Computed maximum shift of a host atom and outward shift of the neighbours for a set of germanium vacancies

Each of the 13 germanium vacancies in this table has its maximum shift of a host atom and outward shift of the neighbours from a PBEsol calculation run in Quantum ESPRESSO 7.5.

```
crystal      crystal structure                                      defect  max. shift of a host atom (Å)  mean outward shift of neighbours (Å)
Ti4Pt4SiGe3               Amm2  Ge vacancy (site 2 of 2), cell of 23 atoms                            0.0                                  0.03
Ti2Pt2SiGe                 R3m                Ge vacancy, cell of 23 atoms                            0.1                                  0.03
Si2GeN4                     Cc                Ge vacancy, cell of 27 atoms                            0.1                                  0.02
CoGe                     P2_13                Ge vacancy, cell of 31 atoms                            0.1                                 -0.03
Si3Ge3N8                    Pm  Ge vacancy (site 3 of 3), cell of 27 atoms                            0.2                                  0.02
BaCaGe2O6               P4/mmm                Ge vacancy, cell of 39 atoms                            0.3                                  0.17
ZnGeN2                     R3m                Ge vacancy, cell of 27 atoms                            0.4                                  0.29
PbGeO3        cubic perovskite                Ge vacancy, cell of 39 atoms                            0.5                                  0.14
Ge6Te3SeS2                  P1  Ge vacancy (site 5 of 6), cell of 23 atoms                            0.5                                  0.00
TiGeO4                    Cmmm                Ge vacancy, cell of 23 atoms                            0.5                                  0.20
Si9Ge5                     R3m  Ge vacancy (site 5 of 5), cell of 41 atoms                            0.5                                 -0.43
Si4Ge3C                  P-43m                Ge vacancy, cell of 31 atoms                            0.5                                 -0.45
Zn3Al2Ge3N8               Cmm2  Ge vacancy (site 2 of 2), cell of 31 atoms                            1.0                                  0.55
```

Across the table, outward shifts of the neighbours run from -0.45 Å for the Ge vacancy in Si4Ge3C to 0.55 Å for the Ge vacancy in Zn3Al2Ge3N8. There is no obvious trend linking outward shift of the neighbours to maximum shift of a host atom among these crystals. Averaged over the 6 crystals that contain silicon, the outward shift of the neighbours comes to -0.13 Å. For the others it is 0.19 Å.